### Calculated maximum atomic spin moment and volume per atom of crystals of three elements

The following 8 crystals of three elements are listed with their maximum atomic spin moment and volume per atom, as calculated with LDA in the program VASP. The column for mean atomic mass is derived from the formula rather than from the calculations.

| crystal | structure | mean atomic mass (u) | max. spin moment of an atom (μB) | volume per atom (Å³) |
|---|---|---|---|---|
| CoNiCu | P3m1 | 60.4 | 1.43 | 10.31 |
| AlFeCo2 | Heusler | 50.2 | 2.55 | 10.77 |
| LiFeS2 | P-3m1 | 31.7 | 0.86 | 13.33 |
| GdGaO3 | R3c | 55.0 | 6.79 | 10.86 |
| HfGa6Fe6 | Immm | 71.7 | 1.60 | 12.69 |
| TaVO4 | Pmn2_1 | 49.3 | 1.54 | 10.63 |
| VMoN2 | P4/mmm | 43.7 | 0.00 | 9.09 |
| Li2CuO2 | Immm | 21.9 | 0.48 | 9.29 |

Among these crystals, the maximum atomic spin moment is largest for GdGaO3 and smallest for VMoN2, at 6.79 μB and 0.00 μB respectively. Crystals with a larger maximum atomic spin moment tend to have a higher mean atomic mass as well.

AlFeCo2 and CoNiCu go against this tendency. The maximum atomic spin moment of AlFeCo2 is larger (2.55 μB against 1.43 μB), while its mean atomic mass is lower: 50.2 u against 60.4 u. GdGaO3 and HfGa6Fe6 also go against the trend. GdGaO3 has the larger maximum atomic spin moment of the two, 6.79 μB against 1.60 μB, and still its mean atomic mass is lower, with 55.0 u for GdGaO3 and 71.7 u for HfGa6Fe6.